**Results for lead-doped crystals that contain carbon: change in volume per atom and substitution energy**

For 6 lead-doped crystals that contain carbon I calculated the change in volume per atom and substitution energy with SevenNet-0, using SevenNet, and the following table sets out the results.

| crystal | crystal structure | defect | change in volume (%) | substitution energy (eV) |
|---|---|---|---|---|
| Nb2SnC | P6_3/mmc | Pb-doped, cell of 32 atoms | 0.4 | 0.63 |
| TiNbInC | P-6m2 | Pb-doped, cell of 32 atoms | 0.6 | 0.68 |
| SiSnC2 | P3m1 | Pb-doped, cell of 36 atoms | 0.5 | 2.03 |
| TaNb2CN2 | P3m1 | Pb-doped, cell of 24 atoms | 2.7 | 4.63 |
| Zr2Hf2C3N | R-3m | Pb-doped, cell of 32 atoms | 2.2 | 6.00 |
| Hf3Ti3C2N4 | Cm | Pb-doped, cell of 36 atoms | 3.0 | 6.61 |

I find the highest substitution energy for Pb-doped Hf3Ti3C2N4, at 6.61 eV, and the lowest for Pb-doped Nb2SnC, at 0.63 eV. As a rough rule, the larger the change in volume per atom, the higher the substitution energy, with some exceptions. Not every pair fits. For Pb-doped TiNbInC and Pb-doped SiSnC2 the change in volume per atom is 0.6 % and 0.5 %, the substitution energy 0.68 eV and 2.03 eV, so Pb-doped TiNbInC has the lower substitution energy in spite of its larger change in volume per atom. The defect energies refer to neutral defects, with atoms taken from or given to the pure elements.